# Calculated distance to the site's neighbours, change in volume per atom and maximum atomic spin moment of iron-doped crystals that contain tellurium

The values in this table are calculated distance to the site's neighbours, change in volume per atom and maximum atomic spin moment for 6 iron-doped crystals that contain tellurium, obtained with PBE as implemented in VASP.

```
crystal    crystal structure                                                              defect  mean distance to neighbours (Å)  change in volume (%)  max. spin moment of an atom (μB)
PtTeSe                 P-3m1                                          Fe-doped, cell of 24 atoms                             2.56                -0.995                             0.987
Ni3TeO6                   R3                                          Fe-doped, cell of 40 atoms                             2.09                 0.691                             3.682
Ba2CuTeO2             P4/mmm                                          Fe-doped, cell of 24 atoms                             1.89                 0.600                             2.744
MnTe               NiAs type  Fe-doped, −3% biaxial strain in the (0001) plane, cell of 36 atoms                             2.79                -0.567                             3.904
CrTe               rock salt                                          Fe-doped, cell of 32 atoms                             2.84                -1.291                             3.691
CuTe2                   Pa-3                                          Fe-doped, cell of 24 atoms                             2.58                -1.967                             0.631
```

At 2.84 Å, the distance to the site's neighbours of Fe-doped CrTe is the largest in the table. The smallest is that of Fe-doped Ba2CuTeO2, at 1.89 Å. The change in volume per atom and the distance to the site's neighbours tend to move in opposite directions: a larger change in volume per atom usually goes with a smaller distance to the site's neighbours. Fe-doped Ni3TeO6 and Fe-doped Ba2CuTeO2 go against this tendency. The change in volume per atom of Fe-doped Ni3TeO6 is larger (0.691 % against 0.600 %), yet its distance to the site's neighbours is larger: 2.09 Å against 1.89 Å.